### Computed gap between filled and empty levels and maximum atomic spin moment for point defects in crystals that contain caesium

We ran PBE+D3(BJ) in VASP on 7 point defects in crystals that contain caesium. What came out is the gap between filled and empty levels and maximum atomic spin moment you see in the table. The structures weren't relaxed with the same method. That was done beforehand with PBEsol.

| crystal | crystal structure | defect | gap between filled and empty levels (eV) | max. spin moment of an atom (μB) |
|---|---|---|---|---|
| CsHSO4 | P2_1/c | F-doped, cell of 28 atoms | 1.238 | 0.22 |
| Cs4IClF2 | P4/m | Te-doped, cell of 32 atoms | 0.429 | 0.42 |
| Cs2AlAgCl6 | Fm-3m | Cs vacancy, cell of 39 atoms | 0.000 | 0.11 |
| Cs2SiAsP | Ima2 | P-on-Si antisite, cell of 30 atoms | 0.066 | 0.09 |
| Cs6BrCl5 | Cmmm | Cl vacancy (site 2 of 3), cell of 23 atoms | 0.098 | 0.01 |
| CsCl | rock salt | Cl interstitial, cell of 33 atoms | 0.000 | 0.32 |
| Cs2BrCl | P4/mmm | Te-doped, +1.2% biaxial strain in the (001) plane, cell of 32 atoms | 0.000 | 0.41 |

Sort by the gap between filled and empty levels and look at the maximum atomic spin moment. It jumps around. No clear relation.